## Computed Young's modulus, elastic constant C12 and lattice parameter a of crystals of space group F-43m that contain lanthanum

This table lists Young's modulus, elastic constant C12 and lattice parameter a for 7 crystals of space group F-43m that contain lanthanum. All values were calculated with PET-MAD-S 1.6 in UPET 0.3.1.

```
crystal,Young's modulus (GPa),C12 (GPa),a (Å)
BaLaAg4,38.33,43.5,8.343
CaLaCd4,90.35,31.2,8.463
SrLaCd4,78.51,27.6,8.578
KLaCd4,54.46,24.9,8.606
BaLaCd4,58.05,22.5,8.701
BaLi4La,13.38,10.7,8.972
BaLaMg4,46.05,18.8,9.072
```

Where the lattice parameter a is larger, the elastic constant C12 is usually lower. BaLaMg4 and BaLi4La are one exception to this. The lattice parameter a of BaLaMg4 is larger (9.072 Å against 8.972 Å). Its elastic constant C12 is higher (18.8 GPa against 10.7 GPa).

The lattice parameter a ranges from 8.343 Å for BaLaAg4 to 9.072 Å for BaLaMg4. For the 4 crystals that contain barium, the lattice parameter a averages 8.772 Å. For all others it averages 8.549 Å.